For 15 crystals of three elements, the density and volume per atom were computed with PET-OMat-S+D3(BJ) in UPET. The table shows them.

| crystal | structure | density (g/cm³) | volume per atom (Å³) |
|---|---|---|---|
| VPO5 | P4/nmm | 3.2 | 11.82 |
| Ti3Si3N8 | P-6 | 3.3 | 12.09 |
| TiSi4C5 | R3m | 3.4 | 10.80 |
| SiGe5P6 | Cm | 4.1 | 19.32 |
| Zr3Si3N8 | P-6 | 4.1 | 13.46 |
| AlIn3P4 | Pm | 4.3 | 24.08 |
| Cd4SeS3 | R3m | 5.0 | 26.03 |
| Ga3InSe4 | Cm | 5.2 | 25.70 |
| CuAgF4 | P2_1/c | 5.3 | 13.03 |
| PtSn2S6 | P-3m1 | 5.6 | 20.67 |
| Zn5Te4Se | I-4 | 5.6 | 27.03 |
| Sn3Se5S | R3 | 5.7 | 25.26 |
| LaAgSe2 | P2_12_12_1 | 6.3 | 26.61 |
| Hf5Se2S8 | P-3m1 | 6.6 | 22.04 |
| Bi2TeSe | P3m1 | 8.2 | 31.49 |

Of the crystals in the table, Bi2TeSe has the highest density, 8.2 g/cm³, and VPO5 the lowest density, 3.2 g/cm³. As a tendency, a higher density goes with a larger volume per atom. An exception is Hf5Se2S8: its density is higher than that of Cd4SeS3 (6.6 g/cm³ against 5.0 g/cm³), yet its volume per atom is smaller (22.04 Å³ against 26.03 Å³). Density follows from two numbers, the mean atomic mass and the volume per atom. Mass in u divided by volume in Å³, times 1.6605, gives g/cm³. Close in density (5.2 g/cm³ for Ga3InSe4, 5.3 g/cm³ for CuAgF4), the two differ clearly in volume per atom: 25.70 Å³ and 13.03 Å³. Averaged over the 7 crystals that contain selenium, the density is 6.1 g/cm³, against 4.2 g/cm³ for the rest.